### Ionisation energy, electron affinity and band gap of films that contain zinc

Calculations with r2SCAN, run in VASP, gave the ionisation energy, electron affinity and band gap of 11 films that contain zinc, which are listed in the table. Before these calculations, the structures were relaxed with PBEsol.

| crystal | crystal structure | film | ionisation energy (eV) | electron affinity (eV) | band gap (eV) |
|---|---|---|---|---|---|
| SrZnNF(100) | P4/nmm | 3.7 Å | 3.0 | 1.872 | 1.175 |
| Sr2Zn2SbAsF2(100) | – | 8 Å, Sb at the surface | 3.3 | 2.612 | 0.737 |
| EuZn2AsP(11-20) | P3m1 | 4.1 Å | 3.4 | 2.988 | 0.421 |
| ZnSnBi2(11-20) | R3m | 4.6 Å | 4.5 | 4.103 | 0.438 |
| Mg2ZnO3(001) | I4/mmm | 6.3 Å | 4.7 | 2.011 | 2.734 |
| Zn3Hg2Te5(100) | I-4m2 | 6.6 Å | 5.1 | 3.816 | 1.268 |
| MgZnHg3Te5(100) | Imm2 | 6.8 Å | 5.2 | 3.884 | 1.275 |
| ZnCd3Te4(010) | Cm | 11.3 Å | 5.5 | 3.453 | 2.096 |
| Zn2SO(110) | P4/mmm | 9.5 Å | 5.6 | 4.546 | 1.072 |
| Zn2CdHgS4(010) | Cm | 5.9 Å | 6.2 | 3.831 | 2.410 |
| ZnCd3Ge4N8(010) | – | 14 Å, Zn at the surface | 6.3 | 4.947 | 1.393 |

ZnCd3Ge4N8(010) gave the largest electron affinity of all the crystals listed (4.947 eV), and SrZnNF(100) gave the smallest electron affinity (1.872 eV). The electron affinity and the ionisation energy mostly rose together: crystals with a larger electron affinity generally showed a higher ionisation energy. Comparing ZnSnBi2(11-20) with ZnCd3Te4(010) went against the tendency: the electron affinity of ZnSnBi2(11-20) was larger (4.103 eV against 3.453 eV), yet its ionisation energy was lower (4.5 eV against 5.5 eV).